**Table of surface energy and mean nearest-neighbour distance for films with (101) faces that contain oxygen**

The table lists the surface energy and mean nearest-neighbour distance of 7 films with (101) faces that contain oxygen, calculated with MACE-MPA-0+D3(BJ) in MACE 0.3.16.

```
crystal        crystal structure    film  surface energy (J/m²)  mean nearest-neighbour distance (Å)
Bi2SeO2(101)              I4/mmm  11.2 Å                    0.7                                 2.38
TiO2(101)               I4_1/amd  10.5 Å                    0.7                                 1.88
Ba3In2O6(101)             I4/mmm  12.4 Å                    0.9                                 2.27
Ba3Lu2O6(101)             I4/mmm   8.4 Å                    0.9                                 2.25
HfSnO4(101)             I4_1/amd   9.7 Å                    1.1                                 1.97
ZrSiO4(101)               I4_1/a  12.9 Å                    1.7                                 1.73
GeO2(101)                 rutile   9.7 Å                    1.8                                 1.85
```

As a tendency, a higher surface energy goes with a smaller mean nearest-neighbour distance. A few crystals may depart from it. Not every pair follows the tendency. Ba3In2O6(101) has the higher surface energy (0.9 J/m², compared with 0.7 J/m² for TiO2(101)), yet its mean nearest-neighbour distance is larger (2.27 Å, compared with 1.88 Å). The mean nearest-neighbour distance ranges from 1.73 Å for ZrSiO4(101) to 2.38 Å for Bi2SeO2(101).